The following table summarizes the minimum direct gap and ionisation energy of 10 films with (100) faces, as calculated with GPAW 26.7.0 at the rSCAN level. The crystal structures had been relaxed beforehand with PBE.

| crystal | crystal structure | film | minimum direct gap (eV) | ionisation energy (eV) |
|---|---|---|---|---|
| BaHCl(100) | P4/nmm | 4.4 Å | 4.4 | 5.94 |
| Ga2O3(100) | C2/m | 6.1 Å | 2.6 | 7.52 |
| LiAgF2(100) | Pmn2_1 | 4.7 Å | 2.6 | 6.20 |
| GeO2(100) | Pbcn | 8.8 Å | 2.2 | 8.84 |
| Al2GaAs2P(100) | I-4m2 | 8.0 Å | 1.9 | 5.63 |
| AlGa2P3(100) | Cmc2_1 | 5.8 Å | 1.8 | 6.02 |
| AlGa2As3(100) | Imm2 | 10.2 Å | 1.6 | 5.40 |
| Si4Ge(100) | C2/m | 11.3 Å, H-capped | 1.4 | 4.98 |
| GaIn2As2P(100) | I-4m2 | 8.4 Å | 1.2 | 5.27 |
| Te5Se(100) | P2 | 5.8 Å | 0.9 | 5.59 |

A tendency for the minimum direct gap to be larger in crystals whose ionisation energy is higher can be seen in the table. Contrary to this tendency, GeO2(100) has a higher ionisation energy than BaHCl(100) (8.84 eV against 5.94 eV), while its minimum direct gap is smaller (2.2 eV against 4.4 eV). A similar ionisation energy does not imply a similar minimum direct gap, as shown by BaHCl(100) (5.94 eV, 4.4 eV) and AlGa2P3(100) (6.02 eV, 1.8 eV).